The table lists the Young's modulus and entropy at 298 K of 10 crystals of space group I-4m2 that contain oxygen. All values were calculated with PET-OMAD-S in UPET.

| crystal | Young's modulus (GPa) | entropy at 298 K (J/(K·mol of atoms)) |
|---|---|---|
| BaSrCu4O4 | 66.04 | 31.9 |
| Zn2CdO3 | 80.03 | 25.1 |
| Lu2VAsO8 | 137.13 | 22.3 |
| LaYV2O8 | 115.54 | 21.2 |
| LuYV2O8 | 134.21 | 21.0 |
| Y2AsPO8 | 153.74 | 17.7 |
| LuYP2O8 | 181.29 | 17.0 |
| LuScP2O8 | 195.76 | 16.1 |
| YScP2O8 | 182.65 | 15.2 |
| ZrHfSi2O8 | 268.26 | 14.9 |

The Young's modulus tends to fall as the entropy at 298 K rises. Lu2VAsO8 and LaYV2O8 go against this tendency. The entropy at 298 K of Lu2VAsO8 is higher (22.3 J/(K·mol of atoms) against 21.2 J/(K·mol of atoms)), yet its Young's modulus is higher (137.13 GPa against 115.54 GPa). Averaged over the 4 crystals that contain phosphorus, the entropy at 298 K is 16.5 J/(K·mol of atoms). The other crystals average 22.7 J/(K·mol of atoms). At 31.9 J/(K·mol of atoms), the entropy at 298 K of BaSrCu4O4 is the highest in the set. The entropy at 298 K of ZrHfSi2O8 is the lowest, at 14.9 J/(K·mol of atoms).